# Computed maximum gap near the Fermi level and substitution energy for point defects in crystals that contain tellurium

The maximum gap near the Fermi level and substitution energy of 7 point defects in crystals that contain tellurium were computed with r2SCAN. VASP was used for all runs, and the table shows the results.

| crystal | crystal structure | defect | max. gap near the Fermi level (eV) | substitution energy (eV) |
|---|---|---|---|---|
| ZnHg2Te3 | C2 | Cd-doped, cell of 24 atoms | 0.75 | −0.488 |
| SrGa2Te2Se2 | Cccm | Cl-doped, cell of 28 atoms | 1.39 | 0.248 |
| Sb4Te4SeS | P1 | As-doped, cell of 30 atoms | 0.47 | 0.576 |
| HgTe | zinc blende | Ge-doped, cell of 32 atoms | 0.30 | 1.060 |
| CdHg4Te5 | I-4m2 | Bi-doped, cell of 30 atoms | 0.40 | 1.201 |
| Cd2TeSe | R3m | P-doped, cell of 28 atoms | 0.81 | 2.055 |
| Mg4TeS3 | Pm | Sb-doped, cell of 32 atoms | 1.51 | 2.315 |

Across these crystals, the maximum gap near the Fermi level says little about the substitution energy. Of all crystals in the table, Sb-doped Mg4TeS3 has the highest substitution energy and Cd-doped ZnHg2Te3 the lowest.